**Point defects in crystals that contain sulfur: change in volume per atom and distance to the site's neighbours**

Each row of the table is one of 10 point defects in crystals that contain sulfur. The columns hold change in volume per atom and distance to the site's neighbours. These were obtained from calculations with PBEsol in VASP.

| crystal | crystal structure | defect | change in volume (%) | mean distance to neighbours (Å) |
|---|---|---|---|---|
| Zn5TeS4 | I-4m2 | 25% I | 14.561 | 2.899 |
| Zn3CdSe2S2 | P3m1 | 16.7% In | 4.721 | 2.712 |
| Zn2SeS | R3m | 25% Bi | 4.071 | 2.579 |
| ZnHgSeS | Pmm2 | 25% Cl, +3% biaxial strain in the (001) plane | 2.456 | 2.745 |
| Al2CS | P3m1 | Sn-doped, cell of 36 atoms | 1.553 | 2.138 |
| MgS | P6_3mc | Se-doped, cell of 48 atoms | 0.611 | 2.538 |
| SrB4S7 | Pmn2_1 | 3.57% As | 0.586 | 2.080 |
| PtS | P4_2/mmc | 12.5% P | 0.069 | 2.281 |
| NbSF2 | P4/mmm | 12.5% Ta | 0.056 | 2.004 |
| Zn3Cd5Se4S4 | Cm | 20% Ga | -0.839 | 2.422 |

Of all crystals in the table, Zn5TeS4 with 25% I has the largest distance to the site's neighbours, with 2.899 Å. NbSF2 with 12.5% Ta has the smallest, with 2.004 Å. The distance to the site's neighbours and the change in volume per atom mostly rise together. Where the distance to the site's neighbours is larger, the change in volume per atom is usually larger too. Compare Zn3Cd5Se4S4 with 20% Ga with SrB4S7 with 3.57% As. The distance to the site's neighbours is 2.422 Å for Zn3Cd5Se4S4 with 20% Ga and 2.080 Å for SrB4S7 with 3.57% As, so it is larger for Zn3Cd5Se4S4 with 20% Ga. The change in volume per atom is -0.839 % for Zn3Cd5Se4S4 with 20% Ga and 0.586 % for SrB4S7 with 3.57% As, which is smaller for Zn3Cd5Se4S4 with 20% Ga. Averaged over the 5 crystals that contain zinc, the distance to the site's neighbours is 2.671 Å. Averaged over the others, it is 2.208 Å.